We calculate the transverse speed of sound and bulk modulus of 17 crystals that contain sulfur with PET-MAD-S 1.6+D3(BJ), using UPET 0.3.1, and collect the results in the table below. The calculations do not produce the mean atomic mass, which follows from the chemical formula.

| crystal | structure | mean atomic mass (u) | transverse speed of sound (km/s) | bulk modulus (GPa) |
|---|---|---|---|---|
| Zr3HfSi4S4 | I4mm | 58 | 3.9 | 129 |
| ZrHf3Si4S4 | I4mm | 72 | 3.5 | 136 |
| Ca2SeS | P4/mmm | 48 | 3.5 | 56 |
| ZnS | P6_222 | 49 | 3.1 | 91 |
| NbIrS | Pmn2_1 | 106 | 2.5 | 157 |
| ZrHf3Sn4S16 | P2/m | 67 | 2.4 | 45 |
| HfSnS4 | Imma | 71 | 2.4 | 46 |
| Cu2HgSiS4 | I-42m | 61 | 2.3 | 79 |
| GaCd2CuS4 | I-42m | 61 | 2.2 | 71 |
| CaCu2SiSeS3 | Cm | 46 | 2.1 | 65 |
| Mg6Te4SeS | C222 | 64 | 2.1 | 41 |
| InS | Pnnm | 73 | 2.1 | 35 |
| Mg5PbSe3S3 | Cm | 55 | 1.8 | 48 |
| GeSnTeS3 | P1 | 69 | 1.8 | 22 |
| Cd10TeSe8S | C222 | 96 | 1.6 | 50 |
| GeSnTe3S | P1 | 101 | 1.6 | 19 |
| Hg6Te4SeS | C222 | 152 | 1.2 | 44 |

The data show a broad trend in which the bulk modulus is higher where the transverse speed of sound is higher. The tendency does not hold for ZrHf3Sn4S16 and CaCu2SiSeS3. With a transverse speed of sound of 2.4 km/s, ZrHf3Sn4S16 exceeds CaCu2SiSeS3 (2.1 km/s) in this respect, but its bulk modulus of 45 GPa is lower than that of CaCu2SiSeS3, which is 65 GPa.

Another exception involves Mg6Te4SeS and Cd10TeSe8S. The transverse speed of sound of Mg6Te4SeS is higher, at 2.1 km/s compared with 1.6 km/s, but its bulk modulus of 41 GPa is lower than the 50 GPa of Cd10TeSe8S. The transverse speed of sound ranges from 1.2 km/s for Hg6Te4SeS to 3.9 km/s for Zr3HfSi4S4.